**Crystals that contain iron: net spin moments per atom**

This table contains calculated values of net spin moments per atom for 7 crystals that contain iron. The calculations used SCAN and were carried out in VASP. The crystal structures were relaxed beforehand with PBEsol. The column for mean atomic mass is derived from the composition alone.

```
crystal             structure  mean atomic mass (u)  net moment per atom (μB)
AlFeCo2                  Cmcm                 50.17                      1.25
RbFeF3       cubic perovskite                 39.66                      0.00
Fe3Ni4Pt                 Pmmm                 74.67                      1.49
Fe2PtRhB4                  Pm                 56.62                      0.21
FeCuSn2O6                  R3                 45.28                      0.50
Fe5Co2NiPd2              Amm2                 66.86                      2.00
FeCoNiPt                   Pm                 92.14                      1.48
```

Net spin moment per atom ranges from 0.00 μB for RbFeF3 to 2.00 μB for Fe5Co2NiPd2. The data show a tendency for a larger net spin moment per atom to go with a higher mean atomic mass. Fe5Co2NiPd2 and FeCoNiPt deviate from this tendency. Fe5Co2NiPd2 has the larger net spin moment per atom of the two (2.00 μB against 1.48 μB), yet its mean atomic mass is lower than that of FeCoNiPt (66.86 u against 92.14 u). The 3 crystals that contain nickel have a mean net spin moment per atom of 1.66 μB. The others have a mean of 0.49 μB. The calculations leave open whether every crystal here can be made. Several may exist only on paper.